Calculations with PBE+D3 in CP2K 2026.2 were carried out for 8 crystals of space group R-3m, and the resulting minimum direct gap, effective electron mass and density are tabulated below.

```json
[
  {"crystal": "Cs2ClF", "minimum direct gap (eV)": 4.83, "electron mass (mₑ)": 0.423, "density (g/cm³)": 3.7},
  {"crystal": "Al4C3", "minimum direct gap (eV)": 2.07, "electron mass (mₑ)": 0.340, "density (g/cm³)": 3.0},
  {"crystal": "MgAl2N2", "minimum direct gap (eV)": 1.68, "electron mass (mₑ)": 0.295, "density (g/cm³)": 3.1},
  {"crystal": "MgGa2N2", "minimum direct gap (eV)": 1.49, "electron mass (mₑ)": 0.160, "density (g/cm³)": 5.4},
  {"crystal": "LiAgH2", "minimum direct gap (eV)": 1.01, "electron mass (mₑ)": 0.166, "density (g/cm³)": 4.7},
  {"crystal": "LiSbS2", "minimum direct gap (eV)": 0.99, "electron mass (mₑ)": 0.266, "density (g/cm³)": 3.9},
  {"crystal": "LiSbSe2", "minimum direct gap (eV)": 0.60, "electron mass (mₑ)": 0.166, "density (g/cm³)": 5.2},
  {"crystal": "LiSbTe2", "minimum direct gap (eV)": 0.53, "electron mass (mₑ)": 0.121, "density (g/cm³)": 5.7}
]
```

If the crystals are compared pairwise, the one with the larger effective electron mass mostly has the lower density. The trend does not hold for Cs2ClF and Al4C3: although Cs2ClF has the larger effective electron mass of the two (0.423 mₑ against 0.340 mₑ), its density of 3.7 g/cm³ is higher than the 3.0 g/cm³ of Al4C3. At one end of the range lies Cs2ClF, whose effective electron mass of 0.423 mₑ is the largest in the table. At the other end lies LiSbTe2, with 0.121 mₑ. Along LiSbS2 0.266 mₑ, LiSbSe2 0.166 mₑ, LiSbTe2 0.121 mₑ, where one element moves down its group while the rest is kept fixed, the effective electron mass decreases steadily.